## Crystals that contain ruthenium: calculated Fermi velocity, density, mean nearest-neighbour distance and density of states near the Fermi level

Using PBE in SIESTA 5.4.2, we calculated the Fermi velocity, density, mean nearest-neighbour distance and density of states near the Fermi level of 12 crystals that contain ruthenium, which the table below summarizes.

```
crystal   structure  mean Fermi velocity (×10⁵ m/s)  density (g/cm³)  mean nearest-neighbour distance (Å)  DOS within 0.2 eV of the Fermi level (states/eV per atom)
LiIn2Ru     Heusler                           6.159              8.0                               2.8387                                                        0.5
IrRu3         P-6m2                           5.861             14.7                               2.6597                                                        0.8
RuMo           R-3m                           5.520             11.0                               2.7607                                                        1.1
Ru3W     Cu3Au type                           4.818             14.0                               2.7318                                                        0.9
PtRhRu2      I4/mmm                           4.610             14.5                               2.7074                                                        1.3
CoRuMo2      P4/mmm                           4.406             10.5                               2.6583                                                        1.0
RhRu          P-3m1                           4.270             12.1                               2.6480                                                        1.1
TiGaRu2      P4/mmm                           3.797              9.3                               2.6479                                                        0.6
LiCrRu2     Heusler                           3.464              8.8                               2.5241                                                        0.8
Co2IrRu        C2/m                           3.230             13.4                               2.5901                                                        1.5
NiCuRu2        Pmmm                           3.174             10.6                               2.5694                                                        1.2
AlRu3         Fm-3m                           2.186              9.7                               2.6388                                                        0.9
```

Of the crystals in the table, LiIn2Ru has the largest mean nearest-neighbour distance (2.8387 Å) and LiCrRu2 the smallest mean nearest-neighbour distance (2.5241 Å). Where the Fermi velocity is higher, the mean nearest-neighbour distance is usually larger too. LiCrRu2 departs from this trend. Its Fermi velocity is higher than that of AlRu3 (3.464 ×10⁵ m/s against 2.186 ×10⁵ m/s), yet its mean nearest-neighbour distance is smaller (2.5241 Å against 2.6388 Å).